## Mean nearest-neighbour distance and surface energy in films that contain aluminium

The table holds the mean nearest-neighbour distance and surface energy of 7 films that contain aluminium. All values are my own calculations with rigid-ion Morse, run in LAMMPS.

\begin{tabular}{lrrrr}
\hline
crystal & crystal structure & film & mean nearest-neighbour distance (Å) & surface energy (J/m²) \\
\hline
Sr3Al2O6(101) & I4/mmm & 3.7 Å & 1.984 & 1.0 \\
CaAl2O4(010) & P2\_1/m & 3.8 Å & 1.912 & 1.5 \\
ScAlCu2O4(11-20) & P-3m1 & 4.5 Å & 1.855 & 1.2 \\
ScAl3O6(10-10) & P-3m1 & 10.9 Å & 1.845 & 1.9 \\
AlCuO2(10-10) & P6\_3/mmc & 4.9 Å & 1.811 & 1.1 \\
Al2O3(100) & Pbcn & 14.2 Å & 1.806 & 2.6 \\
Al4GeO8(001) & C2/m & 22.7 Å & 1.753 & 2.4 \\
\hline
\end{tabular}

As a rule, a higher surface energy goes with a smaller mean nearest-neighbour distance in this table. CaAl2O4(010) does not fit this: its surface energy is higher than that of AlCuO2(10-10) (1.5 J/m² against 1.1 J/m²), yet its mean nearest-neighbour distance is larger (1.912 Å against 1.811 Å). The mean nearest-neighbour distance ranges from 1.753 Å for Al4GeO8(001) to 1.984 Å for Sr3Al2O6(101).